# Computed Debye temperature, elastic constant C33 and shear modulus for a set of crystals that contain carbon

The 15 crystals that contain carbon considered here were each calculated with PET-OMat-S, using UPET 0.3.1, and their Debye temperature, elastic constant C33 and shear modulus are collected in the table.

```
crystal,structure,elastic Debye temperature (K),C33 (GPa),shear modulus (GPa)
VInC2,R3m,375.42,205.7,40.89
HfTaVC3,P3m1,598.85,480.0,184.24
Nb4V2C3N3,P3m1,596.69,431.9,111.58
TiCrCN,R3m,678.77,401.2,103.34
Si3GeC2,P3m1,528.31,231.6,53.15
ZrTaInC,P-6m2,372.79,246.3,81.93
ZrHfCN,P4/mmm,582.22,512.2,166.23
NbCr4C5,R-3m,729.47,393.9,139.70
Li6CS,P-6m2,446.82,99.0,13.76
TaNbSiC,R3m,286.56,258.7,38.82
Hf5CN4,I4/m,484.23,529.5,150.13
ErNbC2,R-3m,560.11,364.4,145.12
Si4Ge2SnC3,I-4m2,514.01,193.0,66.23
TaV2SiC2,P3m1,597.46,369.3,134.59
ZnNiC2O6,R-3,590.45,155.1,60.40
```

The data suggest a general tendency: where the elastic constant C33 is higher, the shear modulus is usually higher too. An exception is TaNbSiC. Its elastic constant C33 (258.7 GPa) is higher than that of Si4Ge2SnC3 (193.0 GPa), yet its shear modulus, 38.82 GPa, is lower than the 66.23 GPa of Si4Ge2SnC3. Nb4V2C3N3 and ErNbC2 likewise do not follow the tendency. Nb4V2C3N3 shows the higher elastic constant C33, 431.9 GPa compared with 364.4 GPa for ErNbC2, but its shear modulus, 111.58 GPa, is lower than the 145.12 GPa of ErNbC2. The highest elastic constant C33 in the table belongs to Hf5CN4, with 529.5 GPa. At the other end of the range lies Li6CS, with 99.0 GPa.